**Table of density and volume per atom for crystals that contain zinc**

Listed below are 11 crystals that contain zinc with their density and volume per atom, as obtained from PBE calculations in VASP 6.6.1. The column for the mean atomic mass is derived from the chemical formula of each crystal.

| crystal | structure | density (g/cm³) | mean atomic mass (u) | volume per atom (Å³) |
|---|---|---|---|---|
| Zn2CdTe3 | R-3m | 5.54 | 104.33 | 31.3 |
| ZnBeSe2 | P-6m2 | 3.72 | 58.08 | 25.9 |
| ZnS | I-43m | 3.15 | 48.72 | 25.7 |
| Zn2CdS3 | I-4m2 | 4.27 | 56.56 | 22.0 |
| Zn2BeSe3 | Cm | 4.87 | 62.78 | 21.4 |
| ZnGe3 | P-6m2 | 6.14 | 70.82 | 19.1 |
| ZnAs | CsCl type | 6.52 | 70.15 | 17.9 |
| ZnP | CsCl type | 5.10 | 48.18 | 15.7 |
| Zn4O | P3m1 | 6.34 | 55.50 | 14.5 |
| Zn2PtO3 | P-6m2 | 8.63 | 62.31 | 12.0 |
| Zn2C3 | P-3m1 | 5.86 | 33.36 | 9.5 |

Of all entries, Zn2CdTe3 has the largest volume per atom, at 31.3 Å³, and Zn2C3 the smallest, at 9.5 Å³. For most crystals in the table, a higher density is accompanied by a smaller volume per atom. One deviation is found for Zn2CdTe3 and Zn2CdS3. The density is 5.54 g/cm³ for Zn2CdTe3 and 4.27 g/cm³ for Zn2CdS3, while the volume per atom is 31.3 Å³ and 22.0 Å³, so the volume per atom of Zn2CdTe3 is larger despite its higher density. That Zn2CdTe3 is denser than Zn2CdS3 while taking up more volume per atom is accounted for by the average mass of its atoms, 104.33 u compared with 56.56 u.